For 19 crystals that contain ruthenium, we calculated the mean nearest-neighbour distances. The calculations used PBEsol and were carried out in VASP. The mean atomic mass comes from the formula alone, not from the calculations.

```
crystal     structure  mean nearest-neighbour distance (Å)  mean atomic mass (u)
SrCaRu2O6       I-42m                               2.0671                    43
SrNbRu2O6       Fm-3m                               2.0869                    48
Fe2RuBiO6          R3                               1.9784                    52
RuSi2          P4/mmm                               2.3740                    52
NbRuN2            P-6                               2.0126                    55
Ba2RuO4        I4/mmm                               2.1891                    63
Co2Cu2Ru       I4/mmm                               2.4528                    69
Co2NiRu          Cmmm                               2.5050                    69
RuWCN           P-6m2                               2.1413                    78
LaYRu6Si4      P6/mmm                               2.5379                    79
CoRu          WC type                               2.5132                    80
Co2RhRu        P4/mmm                               2.5425                    80
Nb2CoRu        P4/mmm                               2.6595                    86
LaRu3Ge2       P6/mmm                               2.6112                    98
RuMo               C2                               2.6407                    99
RhRu2            Cmcm                               2.6273                   102
TiTaNb2Ru8        R3m                               2.6568                   102
LaCeRu4         F-43m                               2.8100                   114
Ru3W         P6_3/mmc                               2.6726                   122
```

The mean nearest-neighbour distance and the mean atomic mass mostly move together. A larger mean nearest-neighbour distance usually comes with a higher mean atomic mass. Compare Nb2CoRu with RhRu2. The mean nearest-neighbour distance is 2.6595 Å for Nb2CoRu and 2.6273 Å for RhRu2. The mean atomic mass is 86 u for Nb2CoRu and 102 u for RhRu2. So Nb2CoRu has the larger mean nearest-neighbour distance but the lower mean atomic mass. A similar mean nearest-neighbour distance does not guarantee a similar mean atomic mass. Nb2CoRu and Ru3W show this, with mean nearest-neighbour distance values of 2.6595 Å and 2.6726 Å but mean atomic mass values of 86 u and 122 u. LaCeRu4 has the largest mean nearest-neighbour distance in the table. The smallest belongs to Fe2RuBiO6.